The table below holds the lattice parameter a and density for 10 crystals of space group I222. All values are computed with PET-OMat-S in UPET. Not every crystal here is known to be makeable. The calculations do not settle this, and some of the structures exist only on paper.

| crystal | a (Å) | density (g/cm³) |
|---|---|---|
| BaAg2SnSe4 | 7.1442 | 5.538 |
| GaInTe2 | 7.0287 | 5.837 |
| BaHg2SnSe4 | 6.9331 | 6.542 |
| GaTlSe2 | 6.8460 | 6.497 |
| InTlS2 | 6.8460 | 5.893 |
| Ba4MgZnAs4 | 6.6646 | 4.859 |
| AlGaIn2Se4 | 6.5954 | 5.043 |
| BaTiAg2S4 | 6.5453 | 4.449 |
| Li2VSe2 | 5.5343 | 3.569 |
| Li6MnCoN4 | 4.7144 | 3.241 |

In this table BaAg2SnSe4 reaches the largest lattice parameter a, 7.1442 Å, while Li6MnCoN4 has the smallest lattice parameter a, 4.7144 Å. Crystals with a higher density mostly have a larger lattice parameter a as well. This does not hold for GaTlSe2 and BaAg2SnSe4: GaTlSe2 has the higher density of the two, 6.497 g/cm³ against 5.538 g/cm³, and still the smaller lattice parameter a, 6.8460 Å against 7.1442 Å.